# Computed ionisation energy, electron affinity and band gap for films that contain selenium

We computed the ionisation energy, electron affinity and band gap of 15 films that contain selenium at the HSE06@PBE level in GPAW 26.7.0, and the table gathers the values. All structures were taken from an earlier relaxation with LDA.

| crystal | crystal structure | film | ionisation energy (eV) | electron affinity (eV) | band gap (eV) |
|---|---|---|---|---|---|
| Zn3SeS2(100) | Imm2 | 3.8 Å | 6.70 | 2.796 | 3.90 |
| Ag2Se(100) | Cmcm | 6.8 Å | 5.74 | 3.894 | 1.85 |
| K2Se3(110) | Cmc2_1 | 6.0 Å | 4.76 | 2.466 | 2.30 |
| MgSnSeS(11-20) | R3m | 7.8 Å | 5.03 | 3.109 | 1.92 |
| Zn4SeS3(11-20) | P3m1 | 3.8 Å | 6.98 | 2.756 | 4.22 |
| YAgSe2(11-20) | P3m1 | 4.1 Å | 6.00 | 3.150 | 2.85 |
| Pb3TeSeS(11-20) | P3m1 | 4.3 Å | 5.07 | 3.086 | 1.98 |
| Zn2SeS(11-20) | P3m1 | 3.8 Å | 6.72 | 2.767 | 3.95 |
| LiBSe2(11-20) | P3m1 | 8.8 Å | 4.95 | 2.768 | 2.18 |
| LiSbSe2(010) | Cm | 8.4 Å | 4.90 | 4.511 | 0.39 |
| Zn2CdSe3(11-20) | P3m1 | 4.0 Å | 6.36 | 3.176 | 3.19 |
| ZnCdSe2(11-20) | P3m1 | 4.1 Å | 6.57 | 3.202 | 3.37 |
| Cd2SeS(100) | Pmn2_1 | 4.2 Å | 6.56 | 3.406 | 3.16 |
| K2Se(111) | antifluorite | 12.9 Å | 4.02 | 1.078 | 2.94 |
| GaTlSe2(100) | I4/mcm | 11.7 Å | 5.85 | 4.807 | 1.04 |

- Broadly, where the band gap is larger, the ionisation energy is higher too.
- One departure concerns K2Se(111) and GaTlSe2(100). With 2.94 eV, K2Se(111) has a larger band gap than GaTlSe2(100) with 1.04 eV, but its ionisation energy is lower: 4.02 eV compared with 5.85 eV.
- K2Se3(110) and Ag2Se(100) form a further exception. At 2.30 eV, K2Se3(110) has a larger band gap than Ag2Se(100), which reaches 1.85 eV. Its ionisation energy, however, is lower than that of Ag2Se(100), with 4.76 eV against 5.74 eV.
- The 5 crystals that contain zinc have a mean ionisation energy of 6.67 eV, compared with 5.29 eV for the rest.
- Zn4SeS3(11-20) has the highest ionisation energy in the table, at 6.98 eV, and K2Se(111) has the lowest ionisation energy, at 4.02 eV.